Calculated mean nearest-neighbour distance and density for crystals of space group P6_222

Below are the calculated mean nearest-neighbour distance and density of 14 crystals of space group P6_222. The calculations used PBEsol as implemented in Quantum ESPRESSO.

| crystal | mean nearest-neighbour distance (Å) | density (g/cm³) |
|---|---|---|
| SiO2 | 1.6127 | 2.4 |
| ZnF2 | 1.8949 | 2.6 |
| CaSO4 | 1.6299 | 2.6 |
| CO2 | 1.3888 | 3.0 |
| GeO2 | 1.7356 | 3.5 |
| SnO2 | 1.9378 | 3.7 |
| CrSi2 | 2.4530 | 5.2 |
| CrC2 | 1.9779 | 6.0 |
| MoSi2 | 2.5502 | 6.4 |
| VGa2 | 2.5613 | 7.2 |
| MoC2 | 2.1240 | 7.8 |
| TaSi2 | 2.5641 | 9.2 |
| WSi2 | 2.5602 | 10.0 |
| MoPb2 | 2.9478 | 13.1 |

Crystals with a higher density tend to have a larger mean nearest-neighbour distance as well, though not in every case. The tendency does not hold for MoC2 and MoSi2. Although the density of MoC2 is higher (7.8 g/cm³ compared with 6.4 g/cm³), its mean nearest-neighbour distance of 2.1240 Å is smaller than the 2.5502 Å of MoSi2. The largest mean nearest-neighbour distance in the table belongs to MoPb2 (2.9478 Å), the smallest to CO2 (1.3888 Å).